## Elastic constant C11 and elastic constant C33 of crystals that contain indium

This entry collects 16 crystals that contain indium. For each one I list the elastic constant C11 and elastic constant C33, calculated in the unnamed plane-wave code at the PBEsol level.

```json
[
  {"crystal": "AlInO3", "structure": "R3c", "C11 (GPa)": 375, "C33 (GPa)": 252.30},
  {"crystal": "InMo3", "structure": "P4/mmm", "C11 (GPa)": 260, "C33 (GPa)": 219.67},
  {"crystal": "GaInAsP", "structure": "P-4m2", "C11 (GPa)": 124, "C33 (GPa)": 103.22},
  {"crystal": "AlGa3InSb5", "structure": "R3m", "C11 (GPa)": 88, "C33 (GPa)": 96.70},
  {"crystal": "GaInP2", "structure": "P3m1", "C11 (GPa)": 127, "C33 (GPa)": 159.04},
  {"crystal": "GaInAs2", "structure": "P3m1", "C11 (GPa)": 103, "C33 (GPa)": 129.46},
  {"crystal": "GaIn2As3", "structure": "P3m1", "C11 (GPa)": 102, "C33 (GPa)": 114.97},
  {"crystal": "In3Co", "structure": "P6_3/mmc", "C11 (GPa)": 46, "C33 (GPa)": 145.50},
  {"crystal": "In2Co", "structure": "I4/mcm", "C11 (GPa)": 136, "C33 (GPa)": 75.94},
  {"crystal": "GaIn5SbAs5", "structure": "P3m1", "C11 (GPa)": 89, "C33 (GPa)": 110.17},
  {"crystal": "GaInHgTe4", "structure": "I-4", "C11 (GPa)": 44, "C33 (GPa)": 42.31},
  {"crystal": "YScInN3", "structure": "I4mm", "C11 (GPa)": 345, "C33 (GPa)": 271.01},
  {"crystal": "MgAlInO4", "structure": "R3m", "C11 (GPa)": 254, "C33 (GPa)": 264.90},
  {"crystal": "Ti2InW", "structure": "P4/mmm", "C11 (GPa)": 248, "C33 (GPa)": 182.72},
  {"crystal": "ScIn3C3", "structure": "P-6m2", "C11 (GPa)": 160, "C33 (GPa)": 119.22},
  {"crystal": "InCd2N", "structure": "R-3m", "C11 (GPa)": 102, "C33 (GPa)": 98.16}
]
```

The elastic constant C11 runs from 44 GPa for GaInHgTe4 up to 375 GPa for AlInO3. As a rough rule, a higher elastic constant C11 comes with a higher elastic constant C33 in these crystals. Compare In2Co and In3Co. The elastic constant C11 of In2Co is higher (136 GPa against 46 GPa), and still its elastic constant C33 is lower (75.94 GPa against 145.50 GPa).